The table below lists the lattice parameter b and lattice parameter a of 15 crystals of space group C222 that contain oxygen, and every value in it was calculated with PET-OMat-S in UPET 0.3.1.

```
crystal,b (Å),a (Å)
TiSi2O6,9.5047,5.18
Ti3VO8,9.6988,5.37
HfTi2VO8,9.9288,5.45
WSi2O6,9.9351,4.62
HfTiV2O8,9.9471,5.42
ZrTi2VO8,9.9884,5.45
ZrSi2O6,9.9913,5.18
ScNb2AlO8,10.0122,5.52
Ti2NbMoO8,10.0169,5.55
ZrTi3O8,10.0185,5.45
ZrHfTi2O8,10.1914,5.54
HfNbGe2O8,10.2335,5.46
TiSn3O8,10.4048,5.61
Hf3SnO8,10.6450,5.66
WGe2O6,11.7983,5.66
```

Two crystals can be alike in one property and quite different in another. WSi2O6 and Ti2NbMoO8 have nearly the same lattice parameter b, 9.9351 Å and 10.0169 Å, but their lattice parameter a differs clearly, at 4.62 Å and 5.55 Å. As a rule of thumb for this table, a larger lattice parameter b mostly comes with a larger lattice parameter a, even if not every pair of crystals follows it. We should not expect the rule to hold for every pair. For ZrSi2O6 and HfTi2VO8, the lattice parameter b values are 9.9913 Å and 9.9288 Å, so ZrSi2O6 has the larger one, but the lattice parameter a values are 5.18 Å and 5.45 Å, and the lattice parameter a of ZrSi2O6 is smaller. Averaged over the 3 crystals that contain silicon, the lattice parameter a is 4.99 Å. For all the other crystals, the average is 5.51 Å.